For 8 crystals of space group P2/m that contain selenium, I calculated the lattice parameter b and transverse speed of sound with PET-OMAD-S as implemented in UPET 0.3.1. The results are collected in the following table.

| crystal | b (Å) | transverse speed of sound (km/s) |
|---|---|---|
| Ge8Se5S3 | 3.8726 | 2.5 |
| Cd8Se5S3 | 3.9258 | 2.2 |
| Li2YSbSe4 | 4.0036 | 2.3 |
| Ge3TeSe2 | 4.0164 | 2.3 |
| Li2YSbTe2Se2 | 4.1604 | 2.1 |
| Cd6Te5Se | 4.1930 | 1.8 |
| Sn3TeSe2 | 4.2926 | 1.9 |
| Sn6Te5Se | 4.4042 | 1.8 |

I find a mean transverse speed of sound of 2.0 km/s for the 5 crystals that contain tellurium, and 2.3 km/s for the rest. In general, the lattice parameter b is smaller where the transverse speed of sound is higher, though not in every case. The tendency does not hold for Ge3TeSe2 and Cd8Se5S3. The transverse speed of sound of Ge3TeSe2 is higher (2.3 km/s, against 2.2 km/s for Cd8Se5S3). Its lattice parameter b is larger (4.0164 Å, against 3.9258 Å).